Net spin moments per atom for a set of crystals that contain iron

For 11 crystals that contain iron, the net spin moments per atom were calculated with LDA (VWN), using FLEUR. The values are collected below. The crystal structures were relaxed beforehand with PBEsol, a different method from the one used for these values. The mean atomic mass is read off the formula, so it does not depend on the calculations.

| crystal | mean atomic mass (u) | net moment per atom (μB) |
|---|---|---|
| MnFeNi5Pt (Immm) | 74.9 | 1.2 |
| FePd3 (Cu3Au type) | 93.8 | 1.1 |
| ZrFe2 (cubic Laves) | 67.6 | 0.9 |
| Fe3Sn (Cu3Au type) | 71.6 | 1.6 |
| MnFeCoPd (P4mm) | 69.0 | 1.6 |
| MnFe2Ni5Pd4 (Pmm2) | 73.8 | 1.2 |
| Fe2CoMo3B3 (Amm2) | 54.5 | 0.3 |
| Y3FeCu (P6_3/m) | 77.2 | 0.0 |
| Fe7Co (Im-3m) | 56.2 | 2.2 |
| NbFe6Ge6 (P6/mmm) | 66.4 | 0.6 |
| FeCo (CsCl type) | 57.4 | 2.2 |

Split by whether they contain cobalt, the crystals give mean net spin moments per atom of 1.6 μB (the 4 that do) and 0.9 μB (the rest). Sorted by mean atomic mass, the crystals show no clear pattern in their net spin moments per atom.